With MACE-MPA-0 in MACE 0.3.16, we calculate the shear modulus and transverse speed of sound of 9 crystals of space group Ama2 and list them below. These calculations do not show which of the crystals can actually be made, and some are known only on paper.

| crystal | shear modulus (GPa) | transverse speed of sound (km/s) |
|---|---|---|
| Cr2MoSi | 118.7 | 4.0 |
| Mg2SiSnN4 | 71.6 | 4.2 |
| MgMn2Ir | 40.2 | 2.1 |
| AlCuTe2 | 19.9 | 2.0 |
| ZnCu2GeTe4 | 17.8 | 1.8 |
| GaCd2AgO4 | 16.9 | 1.6 |
| In2CdTe2Se2 | 12.3 | 1.5 |
| ZnCdSn2Sb4 | 10.2 | 1.4 |
| SnPb2Se4 | 9.8 | 1.2 |

The transverse speed of sound ranges from 1.2 km/s for SnPb2Se4 to 4.2 km/s for Mg2SiSnN4. On the whole, the crystals with the higher transverse speed of sound also have the higher shear modulus. The tendency fails for Mg2SiSnN4 against Cr2MoSi: the transverse speed of sound of Mg2SiSnN4 is higher (4.2 km/s versus 4.0 km/s), and still its shear modulus is lower (71.6 GPa versus 118.7 GPa). The 3 crystals that contain cadmium have a mean transverse speed of sound of 1.5 km/s, while the others average 2.5 km/s.